**Single layers: minimum direct gap, electron affinity and effective electron mass**

In the following table, 6 single layers are compared by their minimum direct gap, electron affinity and effective electron mass. These values come from calculations with rev-vdW-DF2 in VASP 6.6.1. The crystal structures used here had been relaxed beforehand with a different method, PBE+D3(BJ).

| crystal | minimum direct gap (eV) | electron affinity (eV) | electron mass (mₑ) |
|---|---|---|---|
| Sb2S3 | 1.0 | 5.3 | 0.157 |
| HfSe2 | 1.4 | 5.2 | 0.314 |
| WTeS | 1.4 | 3.7 | 0.613 |
| MgI2 | 4.0 | 2.9 | 0.405 |
| InSe | 1.6 | 4.6 | 0.177 |
| MoSeS | 1.7 | 4.1 | 0.521 |

Among these crystals, the minimum direct gap is largest for MgI2 (4.0 eV) and smallest for Sb2S3 (1.0 eV). When the crystals are compared, those with a larger minimum direct gap usually show a smaller electron affinity, though there may be exceptions. An exception is InSe: its minimum direct gap is larger than that of WTeS (1.6 eV against 1.4 eV), yet its electron affinity is larger (4.6 eV against 3.7 eV). Taking only the 3 crystals that contain sulfur, the mean minimum direct gap comes out as 1.4 eV, compared with 2.3 eV for the remaining ones.